Listed are 9 films with (100) faces with their net spin moment per atom and work function, all calculated with r2SCAN as implemented in the unnamed code. Structures used here come from an earlier relaxation with PBE.

```
crystal	crystal structure	film	net moment per atom (μB)	work function (eV)
VO2(100)	P4_2/mnm	11.5 Å	0.3	6.1
Ni3Pt(100)	C2/m	12.7 Å	0.7	5.0
FeNi(100)	C2/m	4.1 Å	1.8	4.7
Mn2SiGe(100)	P2_1	4.6 Å	1.5	4.3
Fe2Co5(100)	–	8 Å, Fe at the surface	2.2	4.2
GdPdRuSi2(100)	I-4m2	6.1 Å	1.5	4.1
Fe7Co2C3(100)	–	8 Å, Co at the surface	1.7	4.1
GdCuAs2(100)	P4/nmm	7.9 Å	1.8	4.0
FeCo(100)	Cmmm	9.9 Å	2.4	3.8
```

A larger net spin moment per atom generally goes with a smaller work function across these crystals. FeNi(100) and GdPdRuSi2(100) go against this tendency: FeNi(100) has the larger net spin moment per atom (1.8 μB against 1.5 μB), yet its work function is larger (4.7 eV against 4.1 eV). The work function ranges from 3.8 eV for FeCo(100) to 6.1 eV for VO2(100).